## Crystals that contain oxygen and their band gaps

For 12 crystals that contain oxygen, the band gaps were calculated with LDA, using SIESTA 5.4.2. The results are given in the following table. The calculations used structures that had previously been relaxed with r2SCAN. Unlike the other columns, the mean atomic mass was derived from the formula of each crystal rather than calculated.

```
crystal     structure  band gap (eV)  mean atomic mass (u)
NaCaNbBiO6      F-43m           0.00                  46.1
Sr2NbSnO6      P4/mmm           0.00                  48.3
W3MoO12          I4mm           0.17                  52.5
Sr2HfPbO6        Pmm2           0.69                  65.7
Sr2ScNbO6      P4/mmm           0.71                  40.9
Zr2SiGeO8        Cmmm           1.03                  34.3
SiGeSn2O8        Pmmm           1.30                  38.8
TaNbO5           P2/m           1.62                  50.6
ZrSnO4             Pc           2.91                  45.7
Y2MgO4         I4/mmm           3.03                  38.0
NbGaO4           C2/m           3.54                  37.8
MgO2             Pa-3           3.67                  18.8
```

The crystals NaCaNbBiO6 and ZrSnO4 had nearly the same mean atomic mass (46.1 u and 45.7 u) but clearly different values of band gap (0.00 eV and 2.91 eV). The mean atomic mass and the band gap tended to move in opposite directions: where the mean atomic mass was higher, the band gap was usually smaller.

This did not hold for TaNbO5 and Sr2ScNbO6. The mean atomic mass of TaNbO5, 50.6 u, exceeded that of Sr2ScNbO6, 40.9 u, but the band gap of TaNbO5 was larger, at 1.62 eV against 0.71 eV. A further exception was ZrSnO4, which had a higher mean atomic mass than Zr2SiGeO8 (45.7 u against 34.3 u), yet its band gap of 2.91 eV was larger than that of Zr2SiGeO8, at 1.03 eV. Among the crystals in the table, 3 contain strontium. Their mean band gap was 0.47 eV, while that of the others was 1.92 eV.

With LDA, computed band gaps typically fall below the measured values.